Table of point defects in crystals that contain aluminium with their maximum atomic spin moment and gap between filled and empty levels

For 6 point defects in crystals that contain aluminium, the table gives the maximum atomic spin moment and gap between filled and empty levels that revPBE calculations in GPAW 26.7.0 yield. PBE provides the relaxed crystal structures that these calculations start from.

| crystal | crystal structure | defect | max. spin moment of an atom (μB) | gap between filled and empty levels (eV) |
|---|---|---|---|---|
| Al4AsP3 | Amm2 | As vacancy, −1% biaxial strain in the (001) plane, cell of 31 atoms | 0.07 | 0.08 |
| AlGaIn2O6 | R3 | Hg-doped, cell of 40 atoms | 0.16 | 0.00 |
| MgAlGaO4 | Imma | Ga vacancy, cell of 27 atoms | 0.27 | 0.00 |
| AlGa3AsP3 | R3m | Ga vacancy (site 3 of 3), cell of 31 atoms | 0.12 | 0.00 |
| AlN | wurtzite | H interstitial, cell of 37 atoms | 0.19 | 0.12 |
| AlGaO3 | C2/m | Ga vacancy, cell of 29 atoms | 0.36 | 0.03 |

The gap between filled and empty levels does not follow the maximum atomic spin moment in any clear way here. Crystals that contain oxygen, 3 in this table, reach a mean gap between filled and empty levels of 0.01 eV, while the others average 0.07 eV.